Calculations with PBE in the unnamed code supplied the volumes per atom shown here for 13 crystals that contain tellurium. The mean atomic mass needs no calculation beyond the formula itself. Calculations like these say nothing about whether all the crystals can be made. Some of them exist only on paper.

| crystal | structure | mean atomic mass (u) | volume per atom (Å³) |
|---|---|---|---|
| ZnCdTe2 | P3m1 | 108.2 | 32.8 |
| Cs2Te | P6_3/mmc | 131.1 | 50.6 |
| Sc8Te | P-62m | 54.1 | 24.4 |
| CdCu2GeTe4 | I-4 | 102.8 | 29.6 |
| GeSn2Te3 | P-3m1 | 115.5 | 31.0 |
| PtTe2 | CdI2 type | 150.1 | 26.0 |
| Hg3Te2Se | P3m1 | 156.0 | 34.7 |
| Te2SO9 | Cmmm | 35.9 | 13.6 |
| In2GeTe2S2 | Imm2 | 88.8 | 29.8 |
| MgZn3Te4 | P6_3mc | 91.4 | 30.8 |
| GeBiSbTe4 | P2 | 130.5 | 34.2 |
| Zn2TeSe | P3m1 | 84.3 | 26.5 |
| ErTlTeSe | R3m | 144.6 | 32.1 |

Values of volume per atom range from 13.6 Å³ for Te2SO9 up to 50.6 Å³ for Cs2Te. As a rule, though not always, the entries with a higher mean atomic mass also show a larger volume per atom. For PtTe2 (mean atomic mass 150.1 u, volume per atom 26.0 Å³) and ZnCdTe2 (mean atomic mass 108.2 u, volume per atom 32.8 Å³), the tendency fails: the higher mean atomic mass belongs to PtTe2, yet its volume per atom is smaller. Cs2Te and GeBiSbTe4 have nearly the same mean atomic mass (131.1 u and 130.5 u) but clearly different volume per atom: 50.6 Å³ against 34.2 Å³.